### Table of band gap and surface energy for films with (010) faces that contain hydrogen

Calculated values (PBEsol, GPAW) of the band gap and surface energy for 8 films with (010) faces that contain hydrogen follow.

| crystal | crystal structure | film | band gap (eV) | surface energy (J/m²) |
|---|---|---|---|---|
| NaMnH4(010) | Cmmm | 13.5 Å | 0.000 | 0.104 |
| KHS(010) | P2_1/m | 4.9 Å | 3.192 | 0.222 |
| NaHO(010) | P2_1/m | 10.1 Å | 2.660 | 0.409 |
| AlH3(010) | Pnnm | 11.0 Å | 2.743 | 0.504 |
| SrCaH4(010) | Pmc2_1 | 13.9 Å | 2.773 | 0.704 |
| CaH2(010) | Pnma | 7.1 Å | 2.949 | 0.743 |
| ZrCoH3(010) | Cmcm | 15.4 Å | 0.000 | 2.570 |
| TaVH(010) | Cm | 4.8 Å | 0.000 | 2.851 |

Sorting by band gap gives no recognisable order in surface energy.